The table below lists the lattice parameter a, band gap and density of 11 crystals of space group R3 that contain hydrogen, all calculated with PBEsol in GPAW 26.7.0.

| crystal | a (Å) | band gap (eV) | density (g/cm³) |
|---|---|---|---|
| SrAl3Ge3Pb2H3 | 7.31 | 0.00 | 5.939 |
| Sr2CaGa3Sn3H3 | 7.61 | 0.36 | 5.215 |
| Sr2Al3Ge3PbH3 | 7.32 | 0.28 | 5.006 |
| Sr2CaGa3Ge3H3 | 7.24 | 0.39 | 4.892 |
| Sr3Ga3SiGe2H3 | 7.27 | 0.36 | 4.830 |
| SrCa2Ga3Ge3H3 | 7.19 | 0.35 | 4.672 |
| CsKPbH6O6 | 7.06 | 2.12 | 4.537 |
| Sr3Ga3Si2GeH3 | 7.25 | 0.32 | 4.535 |
| Sr2CaGa3Si3H3 | 7.17 | 0.23 | 3.976 |
| CsKSnH6O6 | 7.02 | 3.52 | 3.834 |
| CsKGeH6O6 | 6.90 | 3.83 | 3.561 |

- Of all the crystals in the table, Sr2CaGa3Sn3H3 has the largest lattice parameter a, 7.61 Å, and CsKGeH6O6 the smallest, 6.90 Å.
- There is a general tendency for the density to be higher in crystals whose lattice parameter a is larger, even if not every pair follows it.
- One exception is Sr3Ga3Si2GeH3 compared with SrCa2Ga3Ge3H3. Its lattice parameter a of 7.25 Å exceeds the 7.19 Å of SrCa2Ga3Ge3H3, while its density of 4.535 g/cm³ is lower than the 4.672 g/cm³ of SrCa2Ga3Ge3H3.
- If we split the table, the 3 crystals that contain potassium come to a mean lattice parameter a of 6.99 Å, and the remaining ones to 7.29 Å.
- Along Sr2CaGa3Si3H3 7.17 Å, Sr2CaGa3Ge3H3 7.24 Å, Sr2CaGa3Sn3H3 7.61 Å, where only one element is exchanged for its heavier neighbour in the same group, the lattice parameter a goes up each time.

Band gaps calculated with PBEsol are usually smaller than measured ones.